Calculated Fermi velocity, maximum atomic spin moment and degree of spin polarisation near the Fermi level for crystals of three elements

This data set contains 8 crystals of three elements. For each, SIESTA 5.4.2 with revPBE provides the calculated Fermi velocity, maximum atomic spin moment and degree of spin polarisation near the Fermi level. The calculations start from structures already relaxed with PBEsol.

| crystal | mean Fermi velocity (×10⁵ m/s) | max. spin moment of an atom (μB) | degree of spin polarisation (%) |
|---|---|---|---|
| FeCoNi (I4mm) | 2.74 | 2.6 | 68 |
| CoCuPt2 (P2/m) | 2.93 | 1.9 | 68 |
| Co2PdPt (Pmmm) | 3.07 | 1.9 | 71 |
| CoNiPd (P3m1) | 3.08 | 1.8 | 73 |
| Fe2NiSi (F-43m) | 3.09 | 2.6 | 48 |
| VFeRu2 (Heusler) | 3.11 | 3.0 | 6 |
| MnCdTe2 (P-3m1) | 3.74 | 4.4 | 0 |
| MnIrSb (half-Heusler) | 4.32 | 3.3 | 45 |

The degree of spin polarisation near the Fermi level ranges from 0 % for MnCdTe2 to 73 % for CoNiPd. In most cases, a crystal whose maximum atomic spin moment is larger has a lower degree of spin polarisation near the Fermi level. MnIrSb breaks the pattern relative to VFeRu2. Its maximum atomic spin moment is larger (3.3 μB against 3.0 μB), while its degree of spin polarisation near the Fermi level is higher (45 % against 6 %). The 4 crystals that contain cobalt have a mean degree of spin polarisation near the Fermi level of 70 %. The others average 25 %.